The gap between filled and empty levels, maximum atomic spin moment and defect formation energy were calculated for 9 point defects in crystals that contain chlorine. The method is r2SCAN. The program is VASP 6.6.1.

| crystal | crystal structure | defect | gap between filled and empty levels (eV) | max. spin moment of an atom (μB) | defect formation energy (eV) |
|---|---|---|---|---|---|
| ThCs2Cl6 | P-3m1 | Cl interstitial, cell of 28 atoms | 0.000 | 0.31 | 1.32 |
| SbTeCl | – | Te-on-Cl antisite, sheet, cell of 36 atoms | 0.000 | 0.22 | 1.86 |
| Ba2TlPCl2 | P-6m2 | Tl-on-Ba antisite, cell of 24 atoms | 0.398 | 0.09 | 2.21 |
| AlCuCl4 | P-42c | Cu interstitial, cell of 25 atoms | 0.294 | 0.17 | 2.81 |
| ThCl4 | I4_1/amd | H interstitial, cell of 31 atoms | 0.125 | 0.26 | 2.84 |
| RbNiCl3 | P6_3/mmc | Ni vacancy, cell of 29 atoms | 0.000 | 1.54 | 3.85 |
| K2PdCl4 | P4/mmm | Pd vacancy, cell of 27 atoms | 0.000 | 0.23 | 3.98 |
| BaCl2 | Pnma | Cl vacancy (3-fold site), cell of 23 atoms | 0.756 | 0.02 | 4.80 |
| Cs2ReCl6 | Fm-3m | Cs vacancy, cell of 35 atoms | 0.000 | 2.28 | 5.03 |

The gap between filled and empty levels and the maximum atomic spin moment tend to move in opposite directions. A larger gap between filled and empty levels mostly goes with a smaller maximum atomic spin moment. The tendency does not hold for the H interstitial in ThCl4 and the Te-on-Cl antisite in SbTeCl. The gap between filled and empty levels of the H interstitial in ThCl4 is larger (0.125 eV, against 0.000 eV for the Te-on-Cl antisite in SbTeCl). Its maximum atomic spin moment is larger (0.26 μB, against 0.22 μB). The maximum atomic spin moment is largest for the Cs vacancy in Cs2ReCl6 (2.28 μB) and smallest for the Cl vacancy in BaCl2 (0.02 μB). All defects are neutral. Atoms are exchanged with the pure elements.